### Calculated band gap on the k-point mesh and maximum atomic spin moment for crystals of four elements

Listed here are 12 crystals of four elements with their band gap on the k-point mesh and maximum atomic spin moment. These are calculated values, obtained with r2SCAN in VASP, not measurements. The crystal structures were relaxed beforehand with PBE+U, a different method from the one used for the values here. Zero stands for any gap under 0.1 eV. The mean atomic mass is not a result of the calculations. It follows directly from the chemical formula.

\begin{tabular}{lrrr}
\hline
crystal & gap on the k-point mesh (eV) & mean atomic mass (u) & max. spin moment of an atom (μB) \\
\hline
AlFe3B6O15 (R3) & 1.54 & 20 & 4.2 \\
CaV2P4O14 (P-1) & 0.84 & 23 & 1.9 \\
Na2VGeO5 (P4/nmm) & 1.12 & 28 & 1.0 \\
Ti2FeAgF11 (C2/m) & 0.43 & 31 & 3.8 \\
YMn3Cr4O12 (Im-3) & 1.19 & 33 & 3.9 \\
MnFe2AsO6 (R3) & 0.00 & 34 & 4.5 \\
RbMnZnF6 (Imma) & 1.02 & 36 & 3.7 \\
LiVPd2O4 (P4/nmm) & 0.61 & 42 & 1.9 \\
Sr3FeRuO6 (R-3c) & 0.00 & 47 & 3.8 \\
Li2CoAg4O4 (P4\_2/nmc) & 0.00 & 52 & 2.7 \\
V2Ga2Bi2O9 (Pbam) & 0.79 & 54 & 1.8 \\
NiPbBiO5 (C2/m) & 0.00 & 69 & 1.7 \\
\hline
\end{tabular}

As a rule, crystals with a larger band gap on the k-point mesh have a lower mean atomic mass, though the tendency is not strict. V2Ga2Bi2O9 and MnFe2AsO6 show an exception. The band gap on the k-point mesh is larger for V2Ga2Bi2O9 (0.79 eV, against 0.00 eV for MnFe2AsO6), yet the mean atomic mass of V2Ga2Bi2O9 is higher: 54 u against 34 u. The same departure from the tendency also appears for YMn3Cr4O12 and CaV2P4O14: the band gap on the k-point mesh of YMn3Cr4O12 is larger (1.19 eV versus 0.84 eV), but its mean atomic mass is higher, at 33 u compared with 23 u.